## Crystals that contain oxygen, calculated band gaps on the k-point mesh

For 8 crystals that contain oxygen, the band gaps on the k-point mesh were calculated with r2SCAN using VASP. The results are given below. Structural relaxation preceded these calculations and was carried out with PBE+U. Gaps under 0.1 eV are given as zero. The mean atomic mass is not a calculated result but follows from the formula.

| crystal | structure | mean atomic mass (u) | gap on the k-point mesh (eV) |
|---|---|---|---|
| Rb3V2O2F7 | C2/c | 37.38 | 1.8 |
| V2CoAg2O7 | P-42_1m | 40.71 | 1.5 |
| MnP3O9 | Cc | 22.45 | 1.2 |
| ErMnO3 | P6_3cm | 54.04 | 0.9 |
| Cr2AuBiO6 | R3 | 60.59 | 0.3 |
| Ba4VRuO8 | P4/mmm | 59.24 | 0.0 |
| Ba3Mn2O7 | I4/mmm | 52.82 | 0.0 |
| Fe2Pb3O8 | C2 | 66.25 | 0.0 |

The mean band gap on the k-point mesh is 1.1 eV among the 3 crystals that contain vanadium and 0.5 eV among the others. Where the mean atomic mass is higher, the band gap on the k-point mesh is usually smaller. Cr2AuBiO6 and Ba3Mn2O7 run against this tendency: Cr2AuBiO6 has the higher mean atomic mass (60.59 u against 52.82 u), yet its band gap on the k-point mesh is larger (0.3 eV against 0.0 eV).